For 7 sheets that contain indium, the table gives the electron affinity and minimum direct gap as we calculate them with HSE06+D3, using VASP.

\begin{tabular}{lrrr}
\hline
crystal & form & electron affinity (eV) & minimum direct gap (eV) \\
\hline
InBr3 & 2 layers & 4.07 & 4.117 \\
AlIn2Se3 & single layer & 3.69 & 2.911 \\
InSbS & single layer & 3.22 & 2.588 \\
InS & 2 layers & 4.39 & 2.243 \\
InGeTe3 & single layer & 4.08 & 1.662 \\
In2TeSe & 2 layers & 4.40 & 1.622 \\
InSiTe3 & 3 layers & 4.41 & 1.241 \\
\hline
\end{tabular}

As a tendency, the table pairs a larger minimum direct gap with a smaller electron affinity. The tendency does not hold for InBr3 and InSbS. Although InBr3 has the larger minimum direct gap of the two, 4.117 eV against 2.588 eV, its electron affinity of 4.07 eV is larger than the 3.22 eV of InSbS. The electron affinity ranges from 3.22 eV for InSbS to 4.41 eV for InSiTe3.